The following table gives calculated net spin moments per atom for 8 crystals of space group C2/m. The calculations used LDA and were carried out with Quantum ESPRESSO 7.5. Mean atomic masses are included for reference. They follow from the formula of each crystal.

| crystal | mean atomic mass (u) | net moment per atom (μB) |
|---|---|---|
| Li2MnO3 | 19.5 | 0.0 |
| TaMnGe4 | 87.7 | 0.1 |
| FeHgPd2O4 | 66.7 | 0.2 |
| TaNbV2O8 | 42.0 | 0.3 |
| Cr3SnO8 | 33.6 | 0.5 |
| CoNi2Pd3 | 82.6 | 0.7 |
| Mn2P2O7 | 25.8 | 0.9 |
| Co3Pd4 | 86.1 | 1.0 |

Of the crystals listed, Co3Pd4 has the largest net spin moment per atom (1.0 μB) and Li2MnO3 the smallest (0.0 μB). These data do not suggest a clear dependence of the net spin moment per atom on the mean atomic mass.